The table covers 7 crystals that contain sulfur. Their Debye temperature and shear modulus were obtained from calculations with PBE+D3(BJ) in SIESTA.

| crystal | elastic Debye temperature (K) | shear modulus (GPa) |
|---|---|---|
| Cd4S3O (P-43m) | 181 | 12 |
| CdZnS2 (P3m1) | 271 | 23 |
| Mg3Ag2S4 (P-43m) | 220 | 12 |
| Zn3Hg3Te2Se3S (P31m) | 173 | 16 |
| MgZn3Te2S2 (P3m1) | 239 | 19 |
| ZnIn4HgS8 (F-43m) | 226 | 19 |
| ZnCdHgS3 (P3m1) | 211 | 18 |

Crystals with a higher shear modulus tend to have a higher Debye temperature as well. Zn3Hg3Te2Se3S has a higher shear modulus than Mg3Ag2S4, 16 GPa against 12 GPa, but a lower Debye temperature, 173 K against 220 K. This runs against the trend.

Synthesisability is outside the scope of these calculations, and some entries are hypothetical.